For 8 crystals of space group P2/m that contain nitrogen I ran PBEsol calculations in SIESTA 5.4.2. The table gives the resulting band gaps. The structures were relaxed beforehand with r2SCAN. The mean atomic mass is not computed. I derived it from the formula.

```
crystal      band gap (eV)  mean atomic mass (u)
Nb6CN5               0.000                    53
Zr6CN5               0.000                    52
ScInN2               1.503                    47
InAlN2               1.662                    42
Ta6CN5               0.000                    97
Y2Sc2AlInN6          0.690                    41
Sc2AlIn3N6           0.874                    45
ScAl2In3N6           0.953                    44
```

Crystals with a larger band gap mostly have a lower mean atomic mass. Compare ScInN2 and Y2Sc2AlInN6. The band gap of ScInN2 is larger (1.503 eV against 0.690 eV), but its mean atomic mass, 47 u, is higher than that of Y2Sc2AlInN6, 41 u. I split the table: 5 crystals contain indium, with a mean band gap of 1.136 eV. The rest have a mean of 0.000 eV.

Calculations of this kind do not show whether all of these crystals can be made. Some exist only on paper.